**Crystals of three elements: density, band gap and volume per atom**

For 7 crystals of three elements, density, band gap and volume per atom were calculated with r2SCAN+rVV10 using the unnamed plane-wave code and are tabulated below. The formula alone gives the mean atomic mass. It is not a calculated result.

```
crystal	structure	density (g/cm³)	mean atomic mass (u)	band gap (eV)	volume per atom (Å³)
ZnSiO3	R-3	5.280	28	4.77	8.897
NaCoO2	R-3m	5.150	28	1.78	9.183
ScTaO4	Pnc2	6.945	48	4.14	11.552
TaNbC2	P4/mmm	11.121	74	0.00	11.119
ZrCuGe2	P4/nmm	7.629	75	0.00	16.327
In3AsP2	Cc	5.060	80	0.74	26.326
Ta8Nb2B5	C2/m	12.929	112	0.00	14.448
```

Where the volume per atom is larger, the mean atomic mass is mostly higher as well. The trend does not hold for ScTaO4 and TaNbC2. ScTaO4 has the larger volume per atom, 11.552 Å³ against 11.119 Å³, but its mean atomic mass is lower, 48 u against 74 u. Mean volume per atom: 9.877 Å³ for the 3 crystals that contain oxygen, 17.055 Å³ for the rest.